Maximum zone-centre phonon frequency without LO shift and formation energy for a set of crystals of space group I4/mmm that contain molybdenum

For 15 crystals of space group I4/mmm that contain molybdenum, the maximum zone-centre phonon frequency without LO shift and formation energy were calculated with PET-MAD-S 1.6 using UPET. The results are collected in the following table.

```
crystal     max. phonon at Γ, no LO shift (cm⁻¹)  formation energy (eV/atom)
NbV2Mo2C5                                  654.2                      -0.305
NbMo2                                      247.6                      -0.080
MoSi2                                      422.0                      -0.467
Ta2Mo5                                     240.4                      -0.133
Ti2MoN3                                    572.2                      -1.394
MoGe2                                      252.7                      -0.095
RuMo2                                      248.7                       0.113
Ti3MoC4                                    614.4                      -0.835
Al4CuMo                                    379.6                      -0.142
Al3Mo                                      395.7                      -0.321
Nb7Mo                                      197.4                      -0.021
Pd3Mo                                      206.0                      -0.021
Zr2NbMo2C5                                 660.4                      -0.492
Al3Mo2                                     373.4                      -0.122
WMo2                                       239.6                      -0.007
```

Zr2NbMo2C5 shows the highest maximum zone-centre phonon frequency without LO shift, 660.4 cm⁻¹, whereas Nb7Mo shows the lowest, 197.4 cm⁻¹. There is a general tendency for the formation energy to be lower in crystals whose maximum zone-centre phonon frequency without LO shift is higher. The tendency does not hold for RuMo2 and Nb7Mo. Although the maximum zone-centre phonon frequency without LO shift of RuMo2 is higher (248.7 cm⁻¹, compared with 197.4 cm⁻¹), its formation energy of 0.113 eV/atom is higher than the -0.021 eV/atom of Nb7Mo. Averaged over the 3 crystals that contain carbon, the maximum zone-centre phonon frequency without LO shift is 643.0 cm⁻¹. For the others the average is 314.6 cm⁻¹.